Mean nearest-neighbour distance, energy above the bulk and layer spacing of sheets that contain hafnium

Each row gives one of 14 sheets that contain hafnium, with the mean nearest-neighbour distance, energy above the bulk and layer spacing calculated with MACE-MPA-0+D3(BJ) in MACE.

| crystal | form | mean nearest-neighbour distance (Å) | energy above the bulk (J/m²) | layer spacing (Å) |
|---|---|---|---|---|
| HfSn2S6 | 2 layers | 2.5608 | 0.39 | 5.57 |
| ZrHf2S6 | 2 layers | 2.5391 | 0.39 | 5.69 |
| Hf2Sn2Se3S5 | 2 layers | 2.5838 | 0.42 | 5.70 |
| ZrHfS4 | 2 layers | 2.5400 | 0.40 | 5.70 |
| Hf3SnSe2S6 | 2 layers | 2.5689 | 0.41 | 5.73 |
| HfS2 | 4 layers | 2.5370 | 0.37 | 5.74 |
| Hf2SeS3 | 3 layers | 2.5533 | 0.42 | 5.82 |
| Hf4Se3S5 | 2 layers | 2.5598 | 0.43 | 5.85 |
| HfSeS | 3 layers | 2.5770 | 0.44 | 5.89 |
| ZrHfSe2S2 | 2 layers | 2.5861 | 0.46 | 5.90 |
| HfSe2 | 2 layers | 2.6710 | 0.48 | 6.08 |
| HfTiAs2Br2 | 2 layers | 2.6081 | 0.52 | 6.27 |
| LiHf2CuSe5 | 2 layers | 2.5588 | 0.68 | 6.30 |
| HfTe5 | 2 layers | 2.8881 | 0.44 | 7.19 |

The layer spacing and the energy above the bulk mostly rise together across the table. One exception is HfS2. It has a larger layer spacing than Hf2Sn2Se3S5, 5.74 Å against 5.70 Å, but a lower energy above the bulk, 0.37 J/m² against 0.42 J/m². With almost equal layer spacing, 6.27 Å for HfTiAs2Br2 and 6.30 Å for LiHf2CuSe5, the two differ clearly in energy above the bulk: 0.52 J/m² against 0.68 J/m². For the 10 crystals that contain sulfur, the mean layer spacing comes to 5.76 Å. For the others it comes to 6.46 Å. The layer spacing ranges from 5.57 Å for HfSn2S6 to 7.19 Å for HfTe5.